For 8 crystals of space group P1 we calculated the net spin moments per atom with r2SCAN in VASP, and the results are gathered in the table below. Before these calculations, all structures were relaxed with PBE+U. Note on the columns: the mean atomic mass follows from the formula alone and does not depend on the calculations.

| crystal | net moment per atom (μB) | mean atomic mass (u) |
|---|---|---|
| Na2V3CrO8 | 0.00 | 27 |
| Mg2ZnCo2O5 | 0.00 | 31 |
| Mg4Ni6SbO12 | 0.00 | 33 |
| La3V2Sb3O14 | 0.00 | 50 |
| K2CrSi3O9 | 0.13 | 24 |
| BaVO3 | 0.20 | 47 |
| Sr3Cr2Ge4O14 | 0.26 | 38 |
| BaCr2P2O8 | 0.61 | 33 |

The mean atomic mass does not follow the net spin moment per atom in any recognisable pattern across this set. The 4 crystals that contain chromium have a mean net spin moment per atom of 0.25 μB, while the others average 0.05 μB.